Calculations with PET-MAD-S 1.6 in UPET supply the Poisson's ratio, mean nearest-neighbour distance and Young's modulus of the 15 crystals of space group P4mm gathered in the following table.

| crystal | Poisson's ratio | mean nearest-neighbour distance (Å) | Young's modulus (GPa) |
|---|---|---|---|
| NaSr2SiI | 0.256 | 3.04 | 24.2 |
| Li2PbSbP | 0.404 | 2.69 | 21.6 |
| Ca4InBi | 0.256 | 3.24 | 42.1 |
| Rb2Mg2SbP | 0.209 | 3.04 | 43.8 |
| K2Na2PBr | 0.277 | 2.99 | 22.0 |
| NbAlPtRu | 0.352 | 2.62 | 177.0 |
| CsSrBrCl2 | 0.295 | 3.05 | 21.2 |
| Nb2CuAg | 0.409 | 2.74 | 76.8 |
| Ba2Zr2N3F3 | 0.265 | 2.24 | 121.7 |
| TiMoGe2 | 0.251 | 2.66 | 215.5 |
| NbWSi2Ge2 | 0.157 | 2.66 | 340.7 |
| W2SO5 | 0.248 | 1.87 | 78.5 |
| TiWGe2 | 0.252 | 2.66 | 222.3 |
| Nb2W2CN | 0.280 | 2.15 | 351.1 |
| Ta2NbRu4W | 0.397 | 2.71 | 130.8 |

As a rule, the mean nearest-neighbour distance tends to be smaller where the Young's modulus is higher. One exception is NbWSi2Ge2: its Young's modulus is higher than that of W2SO5 (340.7 GPa against 78.5 GPa), yet its mean nearest-neighbour distance, 2.66 Å, is larger than that of W2SO5, 1.87 Å. Of the crystals listed, Ca4InBi has the largest mean nearest-neighbour distance, 3.24 Å, and W2SO5 the smallest, 1.87 Å.